On the minimum direct gap, electron affinity and ionisation energy of films with (001) faces that contain chlorine

For 6 films with (001) faces that contain chlorine, the minimum direct gap, electron affinity and ionisation energy were calculated with LDA using VASP 6.6.1, and the results are given in the following table. Relaxation of the crystal structures had been carried out beforehand with r2SCAN.

<table>
<tr><th>crystal</th><th>crystal structure</th><th>film</th><th>minimum direct gap (eV)</th><th>electron affinity (eV)</th><th>ionisation energy (eV)</th></tr>
<tr><td>CuAgCl2(001)</td><td>–</td><td>11 Å, Cu at the surface</td><td>0.85</td><td>5.3</td><td>5.61</td></tr>
<tr><td>AgCl(001)</td><td>–</td><td>11 Å, Ag at the surface</td><td>2.03</td><td>5.0</td><td>5.86</td></tr>
<tr><td>CsAgCl2(001)</td><td>Cmcm</td><td>5.5 Å</td><td>2.70</td><td>3.0</td><td>5.74</td></tr>
<tr><td>NaAgCl2(001)</td><td>–</td><td>11 Å, Na at the surface</td><td>2.97</td><td>3.4</td><td>5.01</td></tr>
<tr><td>LiAgCl2(001)</td><td>–</td><td>11 Å, Li at the surface</td><td>3.10</td><td>3.8</td><td>5.63</td></tr>
<tr><td>RbCl(001)</td><td>rock salt</td><td>13.4 Å</td><td>4.52</td><td>1.7</td><td>6.23</td></tr>
</table>

Of the crystals in the table, RbCl(001) had the largest minimum direct gap, at 4.52 eV, and CuAgCl2(001) the smallest, at 0.85 eV. On the whole, where the minimum direct gap was larger, the electron affinity was smaller. This tendency did not hold for LiAgCl2(001) and CsAgCl2(001). Although LiAgCl2(001) had the larger minimum direct gap (3.10 eV against 2.70 eV), its electron affinity of 3.8 eV was larger than the 3.0 eV of CsAgCl2(001).